### Effective electron mass, mean nearest-neighbour distance and effective hole mass of sheets that contain selenium

We calculated the effective electron mass, mean nearest-neighbour distance and effective hole mass of 10 sheets that contain selenium with PBE, using GPAW. The results are listed below.

```
crystal      electron mass (mₑ)  mean nearest-neighbour distance (Å)  hole mass (mₑ)
Ga2In6Se5S3                 0.2                               2.5433            4.28
AlGaIn2Se4                  0.2                               2.5398            3.12
W2Se3O                      0.8                               2.3053            2.65
MoSe2                       0.5                               2.5410            0.64
Hf2PtSeS5                   1.3                               2.4928            0.33
In4TeSeS2                   0.2                               2.6091            0.28
InBiTe2Se                   0.3                               2.9795            0.25
MnBi2Te2Se2                 0.1                               2.8821            0.24
ZrSn2Se3S3                  0.4                               2.6031            0.22
ZrHf3Se6S2                  0.3                               2.6336            0.19
```

Crystals with a larger effective hole mass mostly have a smaller mean nearest-neighbour distance. The tendency does not hold for Ga2In6Se5S3 and Hf2PtSeS5. Although Ga2In6Se5S3 has a larger effective hole mass (4.28 mₑ against 0.33 mₑ), its mean nearest-neighbour distance of 2.5433 Å is larger than the 2.4928 Å of Hf2PtSeS5. Of all entries, InBiTe2Se has the largest mean nearest-neighbour distance (2.9795 Å) and W2Se3O the smallest mean nearest-neighbour distance (2.3053 Å).